Calculated change in volume per atom, distance to the site's neighbours and substitution energy of point defects in crystals that contain silicon

This table summarizes calculated values of change in volume per atom, distance to the site's neighbours and substitution energy for 12 point defects in crystals that contain silicon. Each value comes from PET-OMat-S, as implemented in UPET.

<table>
<tr><th>crystal</th><th>crystal structure</th><th>defect</th><th>change in volume (%)</th><th>mean distance to neighbours (Å)</th><th>substitution energy (eV)</th></tr>
<tr><td>ZrTi3Si8</td><td>Amm2</td><td>Sb-doped, cell of 36 atoms</td><td>2.1</td><td>2.7362</td><td>1.2</td></tr>
<tr><td>CoSi</td><td>P2_13</td><td>Ga-doped, cell of 32 atoms</td><td>0.9</td><td>2.5806</td><td>0.7</td></tr>
<tr><td>SiGe</td><td>P-6m2</td><td>Al-doped, cell of 36 atoms</td><td>0.7</td><td>2.4583</td><td>0.3</td></tr>
<tr><td>CoSi2</td><td>fluorite</td><td>Sb-doped, cell of 24 atoms</td><td>4.3</td><td>2.4304</td><td>1.5</td></tr>
<tr><td>Co3NiSi8</td><td>Pmmm</td><td>Ge-doped, cell of 24 atoms</td><td>1.3</td><td>2.3704</td><td>0.6</td></tr>
<tr><td>Si2Ge3Sn</td><td>P3m1</td><td>Fe-doped, cell of 24 atoms</td><td>-3.8</td><td>2.3479</td><td>1.0</td></tr>
<tr><td>CdAg2SiS4</td><td>Pmn2_1</td><td>As-doped, cell of 32 atoms</td><td>0.9</td><td>2.3262</td><td>1.6</td></tr>
<tr><td>GeSiC2</td><td>P-4m2</td><td>Bi-doped, cell of 32 atoms</td><td>2.9</td><td>2.1969</td><td>3.7</td></tr>
<tr><td>Si4GeC3</td><td>P-43m</td><td>Ga-doped, cell of 32 atoms</td><td>0.9</td><td>2.1650</td><td>0.8</td></tr>
<tr><td>Si2N2O</td><td>Cmc2_1</td><td>Sb-doped, cell of 30 atoms</td><td>3.5</td><td>2.0617</td><td>6.0</td></tr>
<tr><td>SiGeO4</td><td>I-4</td><td>In-doped, cell of 30 atoms</td><td>4.7</td><td>2.0478</td><td>6.4</td></tr>
<tr><td>Si3N4</td><td>P6_3/m</td><td>In-doped, cell of 28 atoms</td><td>5.1</td><td>2.0355</td><td>5.4</td></tr>
</table>

The substitution energy and the distance to the site's neighbours broadly move in opposite directions: where the substitution energy is higher, the distance to the site's neighbours is usually smaller. An example of an exception is provided by Sb-doped ZrTi3Si8 and Ge-doped Co3NiSi8. The substitution energy is higher for Sb-doped ZrTi3Si8 (1.2 eV) than for Ge-doped Co3NiSi8 (0.6 eV), but the distance to the site's neighbours is larger for Sb-doped ZrTi3Si8, at 2.7362 Å against 2.3704 Å. For the 3 entries that contain cobalt, the mean distance to the site's neighbours comes to 2.4605 Å. The other entries average 2.2639 Å. The largest distance to the site's neighbours in the table belongs to Sb-doped ZrTi3Si8 (2.7362 Å), and the smallest to In-doped Si3N4 (2.0355 Å).